# Crystals of space group P2_12_12_1 that contain oxygen: lattice parameter b and volume per atom

For 9 crystals of space group P2_12_12_1 that contain oxygen, lattice parameter b and volume per atom were calculated with VASP at the PBE+U level, and the results are collected below.

| crystal | b (Å) | volume per atom (Å³) |
|---|---|---|
| Cs2RbMnO3 | 8.82 | 26.8 |
| KFeAsO4 | 8.58 | 16.7 |
| KFeBO3 | 7.03 | 14.5 |
| KCoBO3 | 6.91 | 13.9 |
| CaTlNiO4 | 6.65 | 14.5 |
| MnFeAg2O3 | 6.65 | 15.5 |
| MnCoAg2O3 | 6.54 | 15.2 |
| Na2MnNiO3 | 6.32 | 13.6 |
| LiMnSiO4 | 6.02 | 10.4 |

Crystals with a larger volume per atom mostly have a larger lattice parameter b as well, though not in every case. The trend does not hold for MnCoAg2O3 and KCoBO3. Although MnCoAg2O3 has the larger volume per atom (15.2 Å³ against 13.9 Å³), its lattice parameter b is smaller: 6.54 Å against 6.91 Å.

One more exception appears for MnFeAg2O3 and KFeBO3. Even though MnFeAg2O3 has the larger volume per atom, 15.5 Å³ versus 14.5 Å³ for KFeBO3, the lattice parameter b of MnFeAg2O3 is smaller, with 6.65 Å versus 7.03 Å. Among these crystals, Cs2RbMnO3 has the largest volume per atom (26.8 Å³) and LiMnSiO4 the smallest (10.4 Å³).

From calculations of this kind alone, it cannot be said whether every one of these crystals can be made. Some exist only on paper.